Magnesium vacancies: outward shift of the neighbours, defect formation energy and maximum shift of a host atom

For this report I calculated the outward shift of the neighbours, defect formation energy and maximum shift of a host atom of 13 magnesium vacancies, using r2SCAN in VASP, and the results are gathered in the table below.

```
crystal      crystal structure                                      defect  mean outward shift of neighbours (Å)  defect formation energy (eV)  max. shift of a host atom (Å)
Mg5ZnO6                   Cmmm  Mg vacancy (site 3 of 3), cell of 23 atoms                                  0.13                           8.4                           0.23
MgCN2                     R-3m                Mg vacancy, cell of 31 atoms                                  0.16                           7.3                           0.17
MgCr2O4                 spinel                Mg vacancy, cell of 27 atoms                                  0.13                           6.6                           0.14
MgSiN2                  Pna2_1                Mg vacancy, cell of 31 atoms                                  0.17                           6.5                           0.25
MgRh2O4                 spinel                Mg vacancy, cell of 27 atoms                                  0.17                           5.8                           0.17
Mg4CdSe5                   R3m  Mg vacancy (site 3 of 4), cell of 29 atoms                                  0.03                           5.7                           0.05
MgZn2Se3                  P3m1                Mg vacancy, cell of 23 atoms                                 -0.10                           5.2                           0.11
MgSiAs2                  I-42d                Mg vacancy, cell of 31 atoms                                 -0.12                           3.6                           0.14
Ca2Mg4Bi3As               P3m1  Mg vacancy (site 1 of 4), cell of 29 atoms                                 -0.11                           2.2                           0.20
MgH2                      Pbcn                Mg vacancy, cell of 23 atoms                                  0.29                           2.1                           2.61
Mg2Au3                   P-3m1                Mg vacancy, cell of 29 atoms                                 -0.05                           1.9                           0.43
MgSe                 rock salt                Mg vacancy, cell of 53 atoms                                  0.07                           1.9                           0.07
Li3MgAl4                 P-4m2                Mg vacancy, cell of 31 atoms                                 -0.16                          -0.4                           0.52
```

The maximum shift of a host atom ranges from 0.05 Å for the Mg vacancy in Mg4CdSe5 up to 2.61 Å for the Mg vacancy in MgH2. Knowing the maximum shift of a host atom of a crystal in this table does not say much about its defect formation energy.